# A look at Fermi velocity and density of states near the Fermi level in crystals of two elements

For 8 crystals of two elements, we calculated the Fermi velocity and density of states near the Fermi level. The calculations used PBE and were carried out in FLEUR. These calculations start from structures relaxed with PBEsol. Unlike the other columns, the mean atomic mass is not a calculated value. It is read off the formula.

| crystal | structure | mean atomic mass (u) | mean Fermi velocity (×10⁵ m/s) | DOS within 0.2 eV of the Fermi level (states/eV per atom) |
|---|---|---|---|---|
| CuRh | CsCl type | 83.2 | 3.2 | 1.32 |
| CoAg | NiAs type | 83.4 | 3.4 | 1.02 |
| HfNb3 | P-6m2 | 114.3 | 3.8 | 1.34 |
| Nb2F | Fmmm | 68.3 | 5.2 | 0.57 |
| RhBi | NiAs type | 155.9 | 6.4 | 0.61 |
| NaIn | Pmmn | 68.9 | 8.0 | 0.37 |
| PtSi | NiAs type | 111.6 | 9.0 | 0.35 |
| CdAu | Pmma | 154.7 | 11.6 | 0.30 |

There is a clear tendency here. The Fermi velocity is usually lower when the density of states near the Fermi level is higher. Compare HfNb3 with CuRh. The density of states near the Fermi level is 1.34 states/eV per atom for HfNb3 and 1.32 states/eV per atom for CuRh. The Fermi velocity is 3.8 ×10⁵ m/s for HfNb3 and 3.2 ×10⁵ m/s for CuRh. So HfNb3 has the higher density of states near the Fermi level but the higher Fermi velocity. Of all the crystals here, CdAu has the highest Fermi velocity, at 11.6 ×10⁵ m/s. CuRh has the lowest, at 3.2 ×10⁵ m/s.